**Elastic constant C11 and elastic constant C33 across crystals that contain yttrium**

Listed are 11 crystals that contain yttrium with their elastic constant C11 and elastic constant C33, as calculated with WC in SIESTA 5.4.2.

```
crystal    structure  C11 (GPa)  C33 (GPa)
NaYS2           R-3m     112.26      67.86
LiYS2           R-3m     123.62      76.95
KYS2            R-3m      97.82      76.96
RbYS2           R-3m      91.67      82.89
LaYBe3As4      P-6m2     132.12     114.31
Y2Be3As4       P-6m2     141.00     115.34
Y2ZnRh        P4/mmm     124.31     119.29
Y2AuO4        I4/mmm     364.47     204.46
Y2GaN3        I4/mmm     305.82     293.62
YIn2N3         P-3m1     324.73     313.60
YScN2         P4/mmm     359.40     386.73
```

- A higher elastic constant C11 generally goes with a higher elastic constant C33 in this set.
- One exception is NaYS2 compared with RbYS2: its elastic constant C11 is higher (112.26 GPa against 91.67 GPa), but its elastic constant C33 is lower (67.86 GPa against 82.89 GPa).
- Along LiYS2 76.95 GPa, NaYS2 67.86 GPa, KYS2 76.96 GPa, RbYS2 82.89 GPa, where only one element changes down its group, the elastic constant C33 shows no consistent trend.